Table of defect formation energy and maximum shift of a host atom for lithium interstitials

The defect formation energy and maximum shift of a host atom below were calculated for 10 lithium interstitials with PET-MAD-S 1.6, using UPET.

| crystal | crystal structure | defect | defect formation energy (eV) | max. shift of a host atom (Å) |
|---|---|---|---|---|
| PbS | rock salt | Li interstitial, cell of 33 atoms | −0.592 | 0.3 |
| MoSi2 | P6_222 | Li interstitial, cell of 28 atoms | 4.459 | 0.3 |
| GaInS3 | R32 | Li interstitial, cell of 31 atoms | −1.754 | 0.3 |
| GaInSb2 | R3m | Li interstitial, cell of 29 atoms | −0.707 | 0.1 |
| Mg4CdTe4Se | R-3m | Li interstitial, cell of 31 atoms | −0.740 | 0.3 |
| Ga4C | R-3m | Li interstitial, cell of 31 atoms | −0.920 | 0.1 |
| Si7Ge | R3m | Li interstitial, cell of 33 atoms | −0.028 | 0.1 |
| Ge3N4 | Fd-3m | Li interstitial, cell of 29 atoms | 1.287 | 0.2 |
| Li | fcc | Li interstitial, cell of 37 atoms | 0.843 | 1.2 |
| Ba2CuHgO4 | P4/mmm | Li interstitial, cell of 33 atoms | −0.388 | 1.5 |

The maximum shift of a host atom says little about the defect formation energy in this set of crystals. The defect formation energy ranges from −1.754 eV for the Li interstitial in GaInS3 to 4.459 eV for the Li interstitial in MoSi2. Averaged over the 3 crystals that contain gallium, the defect formation energy is −1.127 eV. For the others it is 0.692 eV.

The energies given are for neutral defects whose atoms are exchanged with the pure elements.